**Density and lattice parameter a of crystals of space group P-3m1 that contain bismuth**

The table below collects the density and lattice parameter a for 7 crystals of space group P-3m1 that contain bismuth, computed with PBE+D3(BJ) in VASP 6.6.1. The mean atomic mass column isn't a calculated result, since it simply follows from the formula.

| crystal | density (g/cm³) | mean atomic mass (u) | a (Å) |
|---|---|---|---|
| BaMg2Bi2 | 6.013 | 120.78 | 4.84 |
| PbBi4Te7 | 7.957 | 161.36 | 4.42 |
| Bi2Te | 9.003 | 181.85 | 4.37 |
| Bi3Te2S | 8.102 | 152.37 | 4.32 |
| Bi2Se | 9.083 | 165.64 | 4.18 |
| Cu3Bi2 | 10.246 | 121.72 | 4.11 |
| Bi2S | 8.758 | 150.01 | 4.07 |

Nothing in the table has a lattice parameter a above that of BaMg2Bi2, 4.84 Å, or below that of Bi2S, 4.07 Å. Most of the time, the crystal with the higher density is the one with the smaller lattice parameter a. One exception is Bi2Se against Bi2S: Bi2Se has the higher density (9.083 g/cm³ against 8.758 g/cm³), yet its lattice parameter a is larger, 4.18 Å against 4.07 Å. For Bi2S 4.07 Å, Bi2Se 4.18 Å, Bi2Te 4.37 Å, where one element steps down a group, the lattice parameter a increases from each crystal to the next.